For this report, the defect formation energy and outward shift of the neighbours of 7 point defects in crystals that contain lithium were calculated with PET-OMat-S+D3(BJ) using UPET 0.3.1, and the results are collected in the following table.

| crystal | crystal structure | defect | defect formation energy (eV) | mean outward shift of neighbours (Å) |
|---|---|---|---|---|
| LiMgAs | half-Heusler | Li-on-Mg antisite, cell of 48 atoms | 0.535 | −0.01 |
| LiGaS2 | P3m1 | Li-on-Ga antisite, cell of 36 atoms | 0.708 | 0.05 |
| Li3Sb | P6_3/mmc | Li vacancy (11-fold site), +2.4% biaxial strain in the (0001) plane, cell of 23 atoms | 0.837 | −0.07 |
| Li2TaNbO6 | R3 | Nb-on-Ta antisite, cell of 40 atoms | 1.100 | 0.01 |
| Li2S | Immm | Li-on-S antisite, +3.6% biaxial strain in the (110) plane, cell of 24 atoms | 1.942 | 0.20 |
| LiTaO3 | R3c | Li vacancy, cell of 39 atoms | 4.436 | 0.10 |
| Li5TiP3 | C2/c | Ti vacancy, cell of 35 atoms | 6.214 | 0.35 |

The defect formation energy ranges from 0.535 eV for the Li-on-Mg antisite in LiMgAs, which has the lowest defect formation energy, up to 6.214 eV for the Ti vacancy in Li5TiP3, which has the highest defect formation energy. The outward shift of the neighbours and the defect formation energy appear to be linked, since a larger outward shift of the neighbours generally comes with a higher defect formation energy in this set. An example that breaks the trend is the Li-on-Mg antisite in LiMgAs, whose outward shift of the neighbours of −0.01 Å is larger than the −0.07 Å of the Li vacancy in Li3Sb, but whose defect formation energy of 0.535 eV is lower than the 0.837 eV of the Li vacancy in Li3Sb.

The defects are taken to be neutral, and their energies are given for atoms exchanged with the pure elements.